Results for the minimum direct gap and density of crystals that contain potassium

Using VASP 6.6.1 and rev-vdW-DF2, we determined the minimum direct gap and density of 13 crystals that contain potassium. The table summarizes these results. Whether every crystal considered here can be synthesised was not addressed by these calculations, and some of them are known only in theory.

| crystal | minimum direct gap (eV) | density (g/cm³) |
|---|---|---|
| KScH2F2 (R3m) | 3.409 | 2.5 |
| K2ICl (Amm2) | 3.843 | 2.7 |
| K2CdCl2F2 (P4/mmm) | 3.858 | 2.8 |
| KLiSe (P4/nmm) | 2.569 | 2.9 |
| K2SnAs2S6 (P-3) | 1.437 | 3.2 |
| KI (Cmcm) | 3.637 | 3.4 |
| KInBrCl (Amm2) | 2.132 | 3.6 |
| K2CdI2F2 (P4/mmm) | 2.533 | 3.8 |
| KIO3 (R3m) | 2.168 | 4.1 |
| KAsO2 (R-3m) | 1.749 | 4.2 |
| KNaAl2Te4 (I422) | 1.454 | 4.3 |
| KSbO2 (R-3m) | 1.457 | 4.8 |
| KBiO2 (R-3m) | 1.706 | 6.6 |

The largest minimum direct gap in the table was found for K2CdCl2F2, at 3.858 eV, and the smallest for K2SnAs2S6, at 1.437 eV. A higher density was, as a rule, accompanied by a smaller minimum direct gap. One deviation concerned KIO3 and K2SnAs2S6. Although KIO3 had the higher density, with 4.1 g/cm³ against 3.2 g/cm³, its minimum direct gap (2.168 eV) was larger than that of K2SnAs2S6 (1.437 eV). In the series KAsO2 1.749 eV, KSbO2 1.457 eV, KBiO2 1.706 eV, where only one element changed down its group, the minimum direct gap rose at some steps and fell at others.